The table below collects the outward shift of the neighbours and maximum shift of a host atom for 6 point defects in crystals that contain zinc, computed with Stillinger-Weber in LAMMPS.

| crystal | crystal structure | defect | mean outward shift of neighbours (Å) | max. shift of a host atom (Å) |
|---|---|---|---|---|
| ZnCd6S7 | Cm | S vacancy (site 6 of 7), cell of 27 atoms | -0.01 | 0.021 |
| Zn4TeSe3 | P-43m | Zn-on-Se antisite, cell of 32 atoms | 0.06 | 0.068 |
| ZnCd3SeS3 | Ima2 | S-on-Se antisite, cell of 32 atoms | -0.06 | 0.070 |
| Zn4TeSeS2 | Pm | Zn-on-Te antisite, cell of 32 atoms | -0.07 | 0.107 |
| Zn3CdS4 | P-43m | Zn-on-Cd antisite, cell of 32 atoms | -0.13 | 0.129 |
| ZnCd4Te3S2 | R3m | S-on-Te antisite (next to 3 Cd and 1 Zn), cell of 30 atoms | -0.19 | 0.264 |

Nothing in the table has a maximum shift of a host atom above that of the S-on-Te antisite in ZnCd4Te3S2, 0.264 Å, or below that of the S vacancy in ZnCd6S7, 0.021 Å. Broadly, crystals with a larger maximum shift of a host atom have a smaller outward shift of the neighbours, though not every pair follows this.

One exception is the Zn-on-Se antisite in Zn4TeSe3 against the S vacancy in ZnCd6S7: the Zn-on-Se antisite in Zn4TeSe3 has the larger maximum shift of a host atom (0.068 Å against 0.021 Å), yet its outward shift of the neighbours is larger, 0.06 Å against -0.01 Å. On average, the 3 crystals that contain tellurium come to a maximum shift of a host atom of 0.146 Å, while the remaining crystals average 0.073 Å.